We calculated the mean nearest-neighbour distance and work function of 10 films with (100) faces that contain silicon using r2SCAN+rVV10 as implemented in the unnamed plane-wave code. The table below collects the values.

| crystal | crystal structure | film | mean nearest-neighbour distance (Å) | work function (eV) |
|---|---|---|---|---|
| TiSi(100) | Cmmm | 7.2 Å | 2.632 | 3.923 |
| ThCoSi3(100) | I4mm | 10.3 Å | 2.398 | 4.058 |
| Hf2TaSi2(100) | P4/mbm | 13.6 Å | 2.570 | 4.059 |
| CeCo2Si2(100) | I4/mmm | 7.8 Å | 2.349 | 4.196 |
| Si2Pb3C(100) | I-4m2 | 4.1 Å | 2.422 | 4.660 |
| ZrNi2Si2(100) | I4/mmm | 9.3 Å | 2.339 | 4.671 |
| CoNi2Si6(100) | Immm | 3.8 Å | 2.279 | 4.706 |
| NiPdSi2(100) | Pmn2_1 | 10.1 Å | 2.294 | 4.816 |
| CoAuSi2(100) | Pmn2_1 | 3.5 Å | 2.214 | 4.901 |
| NiSi(100) | Pmmn | 17.7 Å | 2.307 | 4.941 |

The mean nearest-neighbour distance ranged from 2.214 Å for CoAuSi2(100) to 2.632 Å for TiSi(100). Where the work function was larger, the mean nearest-neighbour distance was usually smaller. A counterexample came from NiSi(100) and CoNi2Si6(100): with 4.941 eV the work function of NiSi(100) was larger than the 4.706 eV of CoNi2Si6(100), but its mean nearest-neighbour distance of 2.307 Å was larger than 2.279 Å.